**Calculated Fermi velocity, volume per atom and density for crystals of space group R-3m**

Below are 14 crystals of space group R-3m. For each, the Fermi velocity, volume per atom and density were calculated with SCAN, using VASP 6.6.1.

| crystal | mean Fermi velocity (×10⁵ m/s) | volume per atom (Å³) | density (g/cm³) |
|---|---|---|---|
| AlSb | 14.1 | 22.227 | 5.556 |
| InBi | 11.3 | 29.431 | 9.135 |
| RhIr | 6.6 | 13.503 | 18.146 |
| RhRu | 5.8 | 13.319 | 12.715 |
| Ru | 5.7 | 13.413 | 12.512 |
| Sc2GeSe | 5.6 | 20.802 | 4.820 |
| TaPd | 5.2 | 16.002 | 14.910 |
| Sc2GeS | 4.9 | 19.299 | 4.186 |
| PtRh | 4.7 | 14.159 | 17.474 |
| CoPt | 4.7 | 12.973 | 16.257 |
| SiSn | 4.6 | 26.828 | 4.543 |
| NiIr | 4.3 | 12.117 | 17.192 |
| Sc2TeSe | 3.3 | 22.849 | 5.387 |
| ScInTe2 | 2.4 | 30.895 | 5.576 |

Of all entries, ScInTe2 has the largest volume per atom (30.895 Å³). At the other end stands NiIr, with 12.117 Å³. Crystals with a higher density tend to have a smaller volume per atom. The rule is not strict. Compare InBi and Sc2GeS. The density of InBi is higher, at 9.135 g/cm³ against 4.186 g/cm³. Yet its volume per atom is larger: 29.431 Å³ against 19.299 Å³. InBi is denser than Sc2GeS despite a larger volume per atom. Its atoms weigh 162 u on average, whereas those of Sc2GeS weigh 49 u. The greater mass explains the higher density. In density, AlSb and ScInTe2 are nearly alike, at 5.556 g/cm³ and 5.576 g/cm³. In volume per atom they differ clearly, at 22.227 Å³ and 30.895 Å³.